## Table of band gaps for crystals with the cubic perovskite structure that contain oxygen

Using FLEUR MaX-R8.1 with PBEsol, I obtained the band gaps of 8 crystals with the cubic perovskite structure that contain oxygen, listed in the table below. Before these calculations, I relaxed all structures with HSE06. The mean atomic mass follows from the formula alone and is not a result of the calculations.

| crystal | band gap (eV) | mean atomic mass (u) |
|---|---|---|
| CaGeO3 | 0.948 | 32.1 |
| SrSiO3 | 2.963 | 32.7 |
| YGaO3 | 2.731 | 41.3 |
| SrGeO3 | 0.299 | 41.6 |
| LaGaO3 | 3.328 | 51.3 |
| KTaO3 | 2.138 | 53.6 |
| LuGaO3 | 2.981 | 58.5 |
| BaSnO3 | 0.858 | 60.8 |

In this table I see no clear relation between the band gap and the mean atomic mass. Separating the 3 crystals that contain gallium from the rest gives mean band gaps of 3.013 eV and 1.441 eV, respectively.